Calculated band gap, electron affinity and ionisation energy of films that contain aluminium

LAK calculations performed in VASP provide the band gap, electron affinity and ionisation energy of the 10 films that contain aluminium collected here. All values refer to crystal structures that had been relaxed with PBEsol in an earlier step.

| crystal | crystal structure | film | band gap (eV) | electron affinity (eV) | ionisation energy (eV) |
|---|---|---|---|---|---|
| Al2O3(100) | – | 12 Å, Al at the surface | 5.3 | 2.031 | 7.33 |
| Al3InO6(100) | – | 12 Å, In at the surface | 3.9 | 2.923 | 6.82 |
| Al2PN(11-20) | P3m1 | 3.5 Å | 3.1 | 2.932 | 5.98 |
| YAl2N3(110) | Cmc2_1 | 15.0 Å | 2.4 | 1.581 | 3.93 |
| AlIn2P3(100) | I-4m2 | 8.1 Å | 1.8 | 3.932 | 5.73 |
| Al5Sb3As2(100) | I-4m2 | 4.2 Å | 1.7 | 3.574 | 5.24 |
| AlIn2Sb3(100) | I-4m2 | 9.1 Å | 1.0 | 3.779 | 4.79 |
| Al2GaSb3(100) | Imm2 | 8.7 Å | 1.0 | 3.925 | 4.91 |
| AlGa2Sb2As(100) | Imm2 | 8.5 Å | 0.9 | 3.953 | 4.85 |
| InAlN2(11-20) | R3m | 5.0 Å | 0.9 | 4.240 | 5.12 |

The 4 crystals that contain antimony have a mean band gap of 1.1 eV, compared with 2.9 eV for the others. Electron affinity and band gap are negatively correlated in this set: crystals whose electron affinity is larger mostly have a smaller band gap. Compared with YAl2N3(110), Al3InO6(100) combines a larger electron affinity (2.923 eV versus 1.581 eV) with a larger band gap (3.9 eV versus 2.4 eV), contrary to the tendency stated above. AlIn2P3(100) and AlIn2Sb3(100) form another such case. With 3.932 eV, AlIn2P3(100) has a larger electron affinity than AlIn2Sb3(100) with 3.779 eV, but its band gap is larger, at 1.8 eV against 1.0 eV.